## Ionisation energy, electron affinity and band gap computed for single layers that contain sulfur

For this table I ran VASP with PBE on 6 single layers that contain sulfur and took their ionisation energy, electron affinity and band gap from the output.

| crystal | ionisation energy (eV) | electron affinity (eV) | band gap (eV) |
|---|---|---|---|
| Ga6Te2SeS3 | 5.673 | 4.0 | 1.68 |
| Sn4TeSeS2 | 4.149 | 3.5 | 0.67 |
| TaReS4 | 5.631 | 4.4 | 1.19 |
| ZrPtS4 | 6.067 | 5.2 | 0.84 |
| Al2GaSe2S | 5.917 | 3.8 | 2.12 |
| HfS3 | 5.963 | 4.8 | 1.16 |

The spread in band gap is set by Al2GaSe2S, at 2.12 eV, and Sn4TeSeS2, at 0.67 eV. In this table, electron affinity does not follow band gap in any consistent direction.